I calculated the maximum atomic spin moment and gap between filled and empty levels of 6 point defects in crystals that contain chlorine with HSE03, using VASP 6.6.1, and the table lists the results. Before these calculations I relaxed the crystal structures with a different method, PBEsol.

| crystal | crystal structure | defect | max. spin moment of an atom (μB) | gap between filled and empty levels (eV) |
|---|---|---|---|---|
| CoCl2 | – | 14.3% Li, sheet | 2.720 | 0.1 |
| Cs2NaScCl6 | Fm-3m | Ti-doped, cell of 40 atoms | 0.887 | 2.5 |
| MgCdCl4 | – | Mg vacancy, sheet, cell of 23 atoms | 0.247 | 0.3 |
| LuYCl6 | – | S-doped, sheet, cell of 32 atoms | 0.524 | 2.2 |
| RbKTiCl6 | F-43m | V-doped, cell of 36 atoms | 1.015 | 2.2 |
| Li6MgCl8 | Fm-3m | Cl vacancy (6-fold site), cell of 29 atoms | 0.018 | 0.8 |

I find the largest maximum atomic spin moment for CoCl2 with 14.3% Li and the smallest for the Cl vacancy in Li6MgCl8, at 2.720 μB and 0.018 μB respectively. Between gap between filled and empty levels and maximum atomic spin moment there is no evident link in these data.